**Volume per atom, density and formation energy of crystals that contain zinc**

For 14 crystals that contain zinc, we worked out the volume per atom, density and formation energy. The method was rev-vdW-DF2, and the program was VASP 6.6.1. The table shows the values. The mean atomic mass is fixed by the formula. The calculations do not change it.

```
crystal             volume per atom (Å³)  density (g/cm³)  mean atomic mass (u)  formation energy (eV/atom)
Zn2Ge3Sn3O8 (P4mm)                16.187            5.339                 52.05                      −1.255
Zn3GeO4 (Cm)                      13.095            5.274                 41.60                      −1.234
ZnCd2SnO5 (P3m1)                  13.042            6.917                 54.32                      −1.169
ZnWPb2O5 (P3m1)                   15.298            8.969                 82.62                      −1.155
ZnCd2Sn3O6 (P4mm)                 17.211            5.968                 61.86                      −1.127
ZnCu2SnO5 (P3m1)                  12.582            5.736                 43.46                      −1.053
ZnCd2O3 (P4mm)                    12.924            7.243                 56.37                      −0.956
TiZnAs2S8 (C2)                    22.327            3.220                 43.30                      −0.467
ZnPbS2 (P4mm)                     22.675            6.164                 84.17                      −0.456
ZnSnSe2 (Imma)                    26.850            5.288                 85.51                      −0.232
ZnGeSb2 (P-4m2)                   24.939            6.351                 95.38                       0.147
ScZnTlC2 (P-4m2)                  16.920            6.649                 67.75                       0.681
LuZnTlC2 (P-4m2)                  18.071            8.615                 93.75                       0.766
YZnTlC2 (P-4m2)                   18.882            6.731                 76.54                       0.837
```

The highest formation energy belongs to YZnTlC2, with 0.837 eV/atom. The lowest formation energy belongs to Zn2Ge3Sn3O8, with −1.255 eV/atom. There is a trend in the table. Crystals with a higher formation energy tend to have a higher mean atomic mass. The trend does not hold for TiZnAs2S8 and ZnWPb2O5. TiZnAs2S8 has a formation energy of −0.467 eV/atom and ZnWPb2O5 one of −1.155 eV/atom. Still, the mean atomic mass of TiZnAs2S8 is lower: 43.30 u against 82.62 u. The 3 crystals that contain carbon have a mean formation energy of 0.761 eV/atom. For the rest, the mean is −0.814 eV/atom. The formation energy of ZnCd2SnO5 (−1.169 eV/atom) is close to that of ZnWPb2O5 (−1.155 eV/atom). The mean atomic mass is not close, though. It is 54.32 u for ZnCd2SnO5 and 82.62 u for ZnWPb2O5.